# Calculated minimum direct gaps of crystals that contain selenium

This table contains 7 crystals that contain selenium. Their minimum direct gaps were computed with PBE in Elk. Before the present calculations, all structures had been relaxed using PBEsol. No calculation is involved in the mean atomic mass, which is given by the formula of each crystal.

```
crystal   structure  minimum direct gap (eV)  mean atomic mass (u)
Pb2SeS       P4/mmm                    0.163                   131
FeTeSe       Pmn2_1                    0.578                    87
RuSe2          Pnnm                    1.146                    86
NaInSe2        R-3m                    1.321                    74
Mg4Te3Se      P-4m2                    2.224                    70
MgSe      rock salt                    2.618                    52
Mg2SeS         R-3m                    2.763                    40
```

Sorted by mean atomic mass, the crystals stand in precisely the reverse of the order obtained by sorting them by minimum direct gap. Averaged over the 3 crystals that contain magnesium, the minimum direct gap is 2.535 eV, compared with 0.802 eV for the rest of the table.